Calculated mean nearest-neighbour distance, elastic constant C44, longitudinal speed of sound and elastic constant C12 of crystals of two elements

With LDA in SIESTA 5.4.2, the mean nearest-neighbour distance, elastic constant C44, longitudinal speed of sound and elastic constant C12 were calculated for 17 crystals of two elements, and the table collects the results.

| crystal | structure | mean nearest-neighbour distance (Å) | C44 (GPa) | longitudinal speed of sound (km/s) | C12 (GPa) |
|---|---|---|---|---|---|
| SnS | rock salt | 2.86 | 21 | 4.6 | 14 |
| NbAs | I4_1md | 2.60 | 76 | 6.1 | 158 |
| CoGe2 | fluorite | 2.41 | 43 | 5.1 | 122 |
| CdSe | rock salt | 2.80 | 28 | 4.2 | 43 |
| RuSi | P2_13 | 2.37 | 148 | 6.8 | 183 |
| NaAu2 | cubic Laves | 2.90 | 45 | 3.5 | 79 |
| AlMo3 | Pm-3n | 2.52 | 111 | 6.9 | 134 |
| HfN | NiAs type | 2.24 | 140 | 6.1 | 162 |
| MgTe | wurtzite | 2.77 | 11 | 3.8 | 33 |
| PtSn | CsCl type | 2.86 | 15 | 3.5 | 152 |
| WSe3 | P6/mmm | 2.45 | 15 | 4.4 | 33 |
| CdO | wurtzite | 2.17 | 19 | 4.3 | 124 |
| SrSi2 | R-3m | 2.64 | 48 | 5.8 | 48 |
| MgS | wurtzite | 2.44 | 18 | 6.2 | 53 |
| Al2Ir | antifluorite | 2.52 | 45 | 5.0 | 124 |
| InTe | I4/mcm | 2.99 | 18 | 2.8 | 14 |
| Na3As | P6_3/mmc | 2.89 | 12 | 4.4 | 21 |

- At the extremes of longitudinal speed of sound stand AlMo3 with 6.9 km/s and InTe with 2.8 km/s.
- On the whole, the elastic constant C44 rises with the longitudinal speed of sound, though not in every case.
- An exception is MgS: its longitudinal speed of sound is higher than that of NaAu2 (6.2 km/s against 3.5 km/s), yet its elastic constant C44 is lower (18 GPa against 45 GPa).
- Although the longitudinal speed of sound of HfN (6.1 km/s) is close to that of MgS (6.2 km/s), their elastic constant C44 differs clearly: 140 GPa against 18 GPa.